For 10 crystals of space group P4/mmm that contain chlorine, the table lists band gaps. These are calculated values, obtained with PBE in FLEUR. The mean atomic mass follows from the formula alone and needs no calculation of this kind.

| crystal | mean atomic mass (u) | band gap (eV) |
|---|---|---|
| Ag6IClO2 | 84.2 | 0.00 |
| CdPbCl4 | 76.9 | 2.03 |
| BaSrCl4 | 61.1 | 5.14 |
| K2HgSnCl6 | 61.0 | 0.00 |
| Li2ICl | 44.1 | 4.63 |
| SrMgCl4 | 42.3 | 3.14 |
| Na2BrCl | 40.3 | 4.48 |
| K2ClF | 33.2 | 4.96 |
| Na2ClF | 25.1 | 5.13 |
| Li2ClF | 17.1 | 6.61 |

The band gap decreases consistently along Li2ClF 6.61 eV, Na2ClF 5.13 eV, K2ClF 4.96 eV, in which one element is exchanged for the one below it in the same group. Broadly, the larger the band gap, the lower the mean atomic mass, though the rule is not strict. BaSrCl4 has a larger band gap than Na2BrCl (5.14 eV against 4.48 eV), but its mean atomic mass, 61.1 u, is higher than that of Na2BrCl, 40.3 u. Split the table into the 3 crystals that contain fluorine and the rest, and the mean band gap is 5.57 eV in the first group and 2.77 eV in the second. The band gap hardly differs between BaSrCl4 (5.14 eV) and Na2ClF (5.13 eV), whereas the mean atomic mass does: 61.1 u for BaSrCl4, 25.1 u for Na2ClF.